Crystals that contain arsenic compared by minimum direct gap and effective electron mass

The table lists the minimum direct gap and effective electron mass of 16 crystals that contain arsenic, all calculated with PBEsol in FLEUR.

| crystal | minimum direct gap (eV) | electron mass (mₑ) |
|---|---|---|
| AlIn2AsP2 (P3m1) | 0.63 | 0.065 |
| CsNa2As (Heusler) | 0.59 | 0.075 |
| Al2InSbAs2 (Imm2) | 0.57 | 0.060 |
| AlGaSbAs (R3m) | 0.38 | 0.078 |
| AlInAsP (Pmm2) | 1.04 | 0.102 |
| CaZn2As2 (P-3m1) | 0.45 | 0.194 |
| Al3SbAsP (P3m1) | 0.64 | 0.330 |
| Al3AsP2 (P3m1) | 2.35 | 0.317 |
| Zn2AsI (R3m) | 0.30 | 0.081 |
| LiMgAs (half-Heusler) | 1.65 | 0.298 |
| CaMg2As2 (P-3m1) | 1.58 | 0.366 |
| Sr4As2O (I4/mmm) | 1.15 | 0.246 |
| AlGaAsP (P3m1) | 1.16 | 0.316 |
| AlAs (zinc blende) | 1.88 | 0.309 |
| Al3SbAsP (Cm) | 0.78 | 0.324 |
| B2SbAs (R3m) | 1.41 | 0.297 |

Of the crystals in the table, CaMg2As2 has the largest effective electron mass, at 0.366 mₑ, while Al2InSbAs2 has the smallest, at 0.060 mₑ. On the whole, the effective electron mass is larger where the minimum direct gap is larger, although the rule is not strict. LiMgAs and Al3SbAsP (P3m1) provide a counterexample. The minimum direct gap of LiMgAs is larger (1.65 eV against 0.64 eV), but the effective electron mass of LiMgAs is smaller (0.298 mₑ against 0.330 mₑ). The comparison of AlIn2AsP2 with Al3SbAsP (P3m1) shows that a similar minimum direct gap (0.63 eV and 0.64 eV) does not imply a similar effective electron mass (0.065 mₑ and 0.330 mₑ). If we separate the 3 crystals that contain indium from the rest, their mean effective electron mass is 0.076 mₑ, compared with 0.249 mₑ for the rest.